I ran AM05 calculations in VASP for 12 crystals that contain nickel, and the table gives their Fermi velocity, mean nearest-neighbour distance and density. The mean atomic mass is fixed by the formula of each crystal, so it is not an output of the calculations.

```
crystal      structure  mean atomic mass (u)  mean Fermi velocity (×10⁵ m/s)  mean nearest-neighbour distance (Å)  density (g/cm³)
Al2CoNi         P4/mmm                 42.90                             3.8                               2.4566              6.2
AlNiCu            P3m1                 49.74                             4.9                               2.4591              6.9
ZnGa2Ni          P-3m1                 65.88                             8.1                               2.4097              7.1
NiMoSi    half-Heusler                 60.91                             2.1                               2.3934              7.2
MnNiSb    half-Heusler                 78.46                             8.1                               2.5169              8.0
GaNi         CsCl type                 64.21                             7.0                               2.4857              9.0
NiCu            P4/mmm                 61.12                             2.8                               2.4641              9.4
ZnNiAg2         P4/mmm                 84.95                             6.4                               2.7149             10.0
TaNiSi    half-Heusler                 89.24                             3.9                               2.4255             10.1
ZnNiPd2         P4/mmm                 84.23                             2.7                               2.5687             10.7
AlNiAgPt         F-43m                 97.16                             5.9                               2.6254             11.6
Ga2NiPt         P4/mmm                 98.30                             6.4                               2.5484             12.3
```

Crystals with a higher density mostly have a larger mean nearest-neighbour distance as well. The tendency does not hold for TaNiSi and MnNiSb. With 10.1 g/cm³ against 8.0 g/cm³, TaNiSi has the higher density, but its mean nearest-neighbour distance, 2.4255 Å, is smaller than that of MnNiSb, 2.5169 Å. Of the crystals in the table, ZnNiAg2 has the largest mean nearest-neighbour distance, at 2.7149 Å, and NiMoSi has the smallest mean nearest-neighbour distance, at 2.3934 Å.